For 17 crystals of three elements, we calculated the maximum atomic spin moment and density with PBE, using the unnamed code, and the results are collected in the table below.

```
crystal,structure,max. spin moment of an atom (μB),density (g/cm³)
FeNiB2,I-4m2,1.1,7.04
V5Mn5Si6,P31m,2.1,5.80
Fe2PdPt5,Fmmm,3.2,16.66
MnCo2Pd,P4mm,3.4,9.00
NbVN2,P4/mmm,0.9,7.16
K2NiO2,I4/mmm,1.2,2.71
Fe2Co3Ni3,Pmmm,2.7,8.69
Cr3FeC4,Pmmm,1.6,6.35
MnZnS2,Cm,3.9,3.72
Ni12Pd2Pt,C2/m,0.8,10.24
Co5AgPd,P2_1/m,1.8,9.51
Mn2AlB2,Cmmm,0.4,5.81
FeNiF4,Cmmm,3.4,4.39
NbMoO5,Amm2,0.3,4.64
FeMoAs2,Pmn2_1,1.9,8.12
Sr2RuO4,I4/mmm,0.1,5.83
K2CuF4,C2/m,0.7,3.25
```

Within this table, the density and the maximum atomic spin moment show no clear relation to each other. With an almost equal density, 5.80 g/cm³ for V5Mn5Si6 and 5.83 g/cm³ for Sr2RuO4, the two crystals still differ clearly in their maximum atomic spin moment: 2.1 μB against 0.1 μB.